Elastic constant C44 and density of crystals of space group P4/mmm: calculated values

The elastic constant C44 and density of 9 crystals of space group P4/mmm are given below. These values come from calculations with PET-OMat-S in UPET.

| crystal | C44 (GPa) | density (g/cm³) |
|---|---|---|
| La2ZnPd | 7.35 | 7.2 |
| Mg4As2Se | 29.14 | 3.3 |
| LaZn2Re | 40.56 | 9.9 |
| Fe2Ni2Pt5Si | 52.30 | 14.9 |
| Al6CoPtRh4 | 102.85 | 8.5 |
| VCo4Ru5 | 116.26 | 10.3 |
| Al3RhIr2 | 119.85 | 11.5 |
| Hf2CN | 155.69 | 13.1 |
| PdPtW6 | 168.09 | 18.4 |

Compare any two crystals in the table. In most cases, the one with the higher elastic constant C44 also has the higher density. An example against the trend is VCo4Ru5 compared with Fe2Ni2Pt5Si. With 116.26 GPa against 52.30 GPa, VCo4Ru5 has the higher elastic constant C44. Its density, however, is lower: 10.3 g/cm³ against 14.9 g/cm³. For PdPtW6 the elastic constant C44 is 168.09 GPa, the highest value in the table. For La2ZnPd it is 7.35 GPa, the lowest value.